For 6 crystals that contain mercury, the formation energy, Fermi velocity and mean nearest-neighbour distance were calculated with LDA, using SIESTA, and the results are collected in the following table.

```
crystal	structure	formation energy (eV/atom)	mean Fermi velocity (×10⁵ m/s)	mean nearest-neighbour distance (Å)
HgO	rock salt	-0.68	3.3	2.391
HgS	NiAs type	-0.27	4.4	2.730
Hg2TeS	R-3m	-0.22	6.0	2.796
Hg2TeS	P4/mmm	-0.17	6.9	2.850
InHgO	P4/mmm	-0.35	7.8	2.374
HgTe	rock salt	-0.20	8.5	2.947
```

In general, a higher formation energy goes together with a larger mean nearest-neighbour distance. Compare Hg2TeS (P4/mmm) with HgTe. The formation energy is higher for Hg2TeS (P4/mmm) (-0.17 eV/atom, against -0.20 eV/atom), while the mean nearest-neighbour distance of Hg2TeS (P4/mmm) is smaller (2.850 Å, against 2.947 Å). Of the crystals listed, Hg2TeS (P4/mmm) has the highest formation energy, -0.17 eV/atom, and HgO the lowest, -0.68 eV/atom.